Calculated maximum zone-centre phonon frequency without LO shift and elastic constant C11 of elemental crystals

This table brings together the maximum zone-centre phonon frequency without LO shift and elastic constant C11 of 18 elemental crystals. The numbers come from calculations with PBEsol in Quantum ESPRESSO 7.5.

| crystal | max. phonon at Γ, no LO shift (cm⁻¹) | C11 (GPa) |
|---|---|---|
| S (P3_221) | 472.28 | 7 |
| S (P3_121) | 472.20 | 7 |
| Sr (hcp) | 94.75 | 21 |
| Li (R-3m) | 278.83 | 22 |
| Se (P3_221) | 200.12 | 37 |
| Se (P3_121) | 201.17 | 37 |
| Hg (P6/mmm) | 73.61 | 40 |
| Sn (P6_3/mmc) | 189.62 | 76 |
| Sc (hcp) | 235.98 | 107 |
| Ge (P6_3/mmc) | 285.50 | 134 |
| Si (diamond) | 509.31 | 157 |
| Zr (P6/mmm) | 147.85 | 175 |
| Ag (P6_3/mmc) | 175.71 | 181 |
| Si (P6_3/mmc) | 504.40 | 186 |
| Au (P6_3/mmc) | 149.14 | 227 |
| Tc (hcp) | 148.00 | 533 |
| C (diamond) | 1307.33 | 1069 |
| C (P6_3/mmc) | 1311.91 | 1220 |

In this table, the maximum zone-centre phonon frequency without LO shift and the elastic constant C11 show no clear relation to each other.